## Films that contain iridium, calculated work function and density of states near the Fermi level

Below are work function and density of states near the Fermi level of 14 films that contain iridium. All values were calculated with r2SCAN in VASP. The crystal structures were relaxed beforehand with PBE.

```
crystal         crystal structure    film  work function (eV)  DOS within 0.2 eV of the Fermi level (states/eV per atom)
IrO2(100)                  rutile   9.1 Å                6.56                                                       0.72
RhIrO4(100)                  Cmmm   6.4 Å                6.52                                                       0.81
IrWO4(100)                   Cmmm   6.6 Å                6.01                                                       0.54
Ir2B3(100)                   C2/m  15.7 Å                5.37                                                       0.24
TaIr3(111)             Cu3Au type   6.8 Å                5.25                                                       0.81
IrW(001)                     Pmma  19.4 Å                5.12                                                       0.74
Co2NiIr(110)                 Pmmm   4.2 Å                5.08                                                       1.06
Ir2P(111)            antifluorite  19.4 Å                5.03                                                       0.34
PdIrGe(100)                P4/nmm   9.7 Å                4.99                                                       0.60
Co3Ir2(001)                  Immm   6.5 Å                4.91                                                       1.21
CoNiIrSi6(100)               I4mm   3.9 Å                4.66                                                       0.38
CoIrSiGe(100)                P2_1  13.9 Å                4.61                                                       0.64
LaIrGe3(100)                 I4mm   8.9 Å                4.20                                                       0.42
LaNiIrAs2(100)             P4/nmm   4.4 Å                3.83                                                       0.51
```

IrO2(100) has the largest work function in the table, 6.56 eV, and LaNiIrAs2(100) the smallest, 3.83 eV. Between the density of states near the Fermi level and the work function of these crystals no clear connection appears. Split by whether they contain oxygen, the crystals give mean work function values of 6.36 eV (3 crystals) and 4.82 eV (the rest).